For this exercise we calculated the maximum zone-centre phonon frequency without LO shift and elastic constant C12 of 14 crystals that contain tungsten with PET-OMAD-S, using UPET, and collected the results in the table.

| crystal | structure | max. phonon at Γ, no LO shift (cm⁻¹) | C12 (GPa) |
|---|---|---|---|
| WSeO6 | P4/mmm | 783.56 | 12.5 |
| SrWSe4 | I4_1/a | 314.09 | 25.6 |
| CaWO4 | I4_1/amd | 955.99 | 34.3 |
| La2WS6 | R-3 | 367.36 | 40.8 |
| TaWMo2Si8 | I-4m2 | 408.85 | 61.2 |
| WSnS5 | I4mm | 524.33 | 75.7 |
| Mg6WSO12 | R-3 | 852.06 | 85.2 |
| TaAl2W5 | P-4m2 | 335.27 | 128.1 |
| ReWTeSe9 | P3m1 | 292.41 | 160.6 |
| NbWCO | P3m1 | 755.35 | 177.6 |
| HfW3C4 | P-43m | 713.80 | 218.1 |
| WP | I4_1md | 430.13 | 222.8 |
| Ru3W | R-3m | 229.83 | 293.9 |
| HfW5CN5 | P3m1 | 697.20 | 310.1 |

The elastic constant C12 does not follow the maximum zone-centre phonon frequency without LO shift in any recognisable way in this set. The 3 crystals that contain carbon have a mean elastic constant C12 of 235.3 GPa, the others one of 103.7 GPa.

Calculations of this kind do not tell us whether all of these crystals can be made, and some of them exist only on paper.